For 7 crystals of space group R-3m, the table reports the minimum optical phonon frequency, minimum direct gap and effective electron mass. These are calculated values: VASP 6.6.1 was used with PBEsol throughout.

```
crystal    min. optical phonon at Γ (cm⁻¹)  minimum direct gap (eV)  electron mass (mₑ)
Na2Li2TeO                          -262.33                    0.610                0.25
RhAgO2                               90.27                    0.667                0.42
K4BeAs2                              40.19                    0.949                0.26
SiGe5N8                             149.23                    2.127                0.40
RbNaI2O8                             33.87                    2.234                0.59
KLaS2                                94.92                    2.760                0.66
LiLaO2                             -110.62                    4.332                0.56
```

The largest effective electron mass in the table belongs to KLaS2, at 0.66 mₑ. The smallest belongs to Na2Li2TeO, at 0.25 mₑ. The minimum direct gap and the effective electron mass tend to go together in this table: a larger minimum direct gap usually comes with a larger effective electron mass. Compare K4BeAs2 with RhAgO2. Although K4BeAs2 has the larger minimum direct gap (0.949 eV, against 0.667 eV for RhAgO2), its effective electron mass of 0.26 mₑ is smaller than the 0.42 mₑ of RhAgO2.

The table follows the common convention of listing imaginary phonon frequencies as negative numbers. Any structure with one of these is not stable in its present form.